This table covers 15 crystals that contain vanadium. For each, it gives the elastic constant C44, Debye temperature and elastic constant C33. We calculated them with MACE-MPA-0 in MACE 0.3.16.

| crystal | C44 (GPa) | elastic Debye temperature (K) | C33 (GPa) |
|---|---|---|---|
| VPt4Ge (P-6m2) | 24.7 | 188.2 | 264 |
| VCdN2 (R-3m) | 24.9 | 379.5 | 266 |
| VIr (P4/mmm) | 111.5 | 392.2 | 413 |
| TiVGe (P-62m) | 94.8 | 446.7 | 226 |
| HfNbVN3 (I4mm) | 65.3 | 508.7 | 466 |
| HfVN2 (P3m1) | 124.4 | 511.1 | 389 |
| Hf2V3N5 (R-3m) | 138.3 | 542.3 | 425 |
| Nb2VCN2 (P-6m2) | 68.7 | 575.9 | 527 |
| HfTiVN3 (P3m1) | 140.6 | 585.4 | 404 |
| VW2Mo3C6 (P3m1) | 155.0 | 646.1 | 829 |
| Ti2NbVN4 (R3m) | 171.2 | 689.0 | 355 |
| VMoC2 (P4/mmm) | 126.0 | 741.2 | 671 |
| VSi4C5 (R3m) | 85.2 | 838.1 | 361 |
| Ti4VCN4 (R3m) | 180.8 | 839.8 | 443 |
| TiVC2 (P4/mmm) | 156.7 | 940.5 | 672 |

In this table, the elastic constant C44 of Ti4VCN4 is the highest, at 180.8 GPa. That of VPt4Ge is the lowest, at 24.7 GPa. The elastic constant C44 tends to follow the Debye temperature. When the Debye temperature is higher, the elastic constant C44 is mostly higher. VSi4C5 and Hf2V3N5 go against this trend. VSi4C5 has the higher Debye temperature of the two, 838.1 K against 542.3 K. Yet its elastic constant C44 is lower: 85.2 GPa against 138.3 GPa. VSi4C5 and Ti4VCN4 match closely in Debye temperature (838.1 K, 839.8 K). Yet the elastic constant C44 of VSi4C5 is 85.2 GPa, while that of Ti4VCN4 is 180.8 GPa. Crystals that contain titanium number 5. On average their elastic constant C44 is 148.8 GPa, against 92.4 GPa for the others.